For 8 sheets that contain tellurium, the work function and mean nearest-neighbour distance were computed at the r2SCAN+rVV10 level in the unnamed plane-wave code and are listed here.

```
crystal,form,work function (eV),mean nearest-neighbour distance (Å)
Ti2Te2C,single layer,4.6,2.38
CrTe2,2 layers,5.5,2.70
ReWTeS3,2 layers,4.0,2.43
ZrTiSnTe6,single layer,5.2,2.84
Zr2TiTe6,2 layers,5.0,2.84
Ge2Te3,2 layers,5.1,2.61
Si2Te,2 layers,4.1,2.42
MnGeTe3,2 layers,5.1,2.60
```

On the whole, the work function tended to be larger where the mean nearest-neighbour distance was larger. An exception to this was found in ReWTeS3 compared with Ti2Te2C: 2.43 Å against 2.38 Å for the mean nearest-neighbour distance, which is larger for ReWTeS3, but 4.0 eV against 4.6 eV for the work function, which is smaller for ReWTeS3.